Below are the bulk modulus, elastic constant C13, shear modulus and density of 9 crystals of space group P4/mmm that contain arsenic. Each value comes from a PET-MAD-S 1.6 calculation carried out in UPET 0.3.1.

<table>
<tr><th>crystal</th><th>bulk modulus (GPa)</th><th>C13 (GPa)</th><th>shear modulus (GPa)</th><th>density (g/cm³)</th></tr>
<tr><td>Cs2LiAsBr6</td><td>18.45</td><td>10.1</td><td>11</td><td>4.24</td></tr>
<tr><td>Cs2AgAsBr6</td><td>23.91</td><td>11.8</td><td>12</td><td>4.66</td></tr>
<tr><td>Cs2AuAsCl6</td><td>27.06</td><td>12.9</td><td>13</td><td>4.30</td></tr>
<tr><td>CsCd4AsN2</td><td>42.14</td><td>15.9</td><td>15</td><td>6.36</td></tr>
<tr><td>CsHg4As3</td><td>23.80</td><td>17.7</td><td>10</td><td>8.33</td></tr>
<tr><td>LiAs</td><td>54.93</td><td>30.0</td><td>14</td><td>4.23</td></tr>
<tr><td>Al2SbAs</td><td>74.21</td><td>36.1</td><td>34</td><td>4.95</td></tr>
<tr><td>Sc2AlGaAs4</td><td>81.78</td><td>42.3</td><td>41</td><td>5.06</td></tr>
<tr><td>InPt6As</td><td>187.20</td><td>163.5</td><td>38</td><td>17.87</td></tr>
</table>

On the whole, the shear modulus is higher where the bulk modulus is higher, although the rule is not strict. Not every pair fits, however. Compared with Cs2LiAsBr6, CsHg4As3 has the higher bulk modulus, 23.80 GPa against 18.45 GPa, and still its shear modulus of 10 GPa is lower than the 11 GPa of Cs2LiAsBr6. The mean bulk modulus is 27.07 GPa for the 5 crystals that contain caesium and 99.53 GPa for those that do not. It should be kept in mind that such calculations do not establish that all of these crystals can be prepared, since some of them exist only on paper.